## Calculated band gap and formation energy of crystals that contain oxygen

The 8 crystals that contain oxygen in the table below were treated with LDA in SIESTA, and their calculated band gap and formation energy are listed. Unlike the other columns, the mean atomic mass is obtained from the formula rather than from the calculations.

```
crystal              mean atomic mass (u)  band gap (eV)  formation energy (eV/atom)
CuPb2Cl2O2 (I4/mmm)                 82.98           0.00                     -1.2474
SnO (P4/nmm)                        67.35           0.00                     -1.5145
GaIn3O6 (R3)                        51.02           1.35                     -1.9749
VWO5 (I4mm)                         44.97           0.00                     -2.4147
HfSi2GeO8 (P-1)                     36.27           2.56                     -2.9627
SiO2 (C222_1)                       20.03           5.71                     -2.9884
Nb2O5 (Cmmm)                        37.97           1.33                     -3.1008
BaSrTi2O6 (P4mm)                    41.67           1.78                     -3.7095
```

A higher mean atomic mass is, on the whole, accompanied by a smaller band gap. This tendency is not without exceptions. GaIn3O6 has a higher mean atomic mass than VWO5 (51.02 u against 44.97 u), yet its band gap is larger (1.35 eV against 0.00 eV).

Band gaps calculated with LDA are usually smaller than measured ones.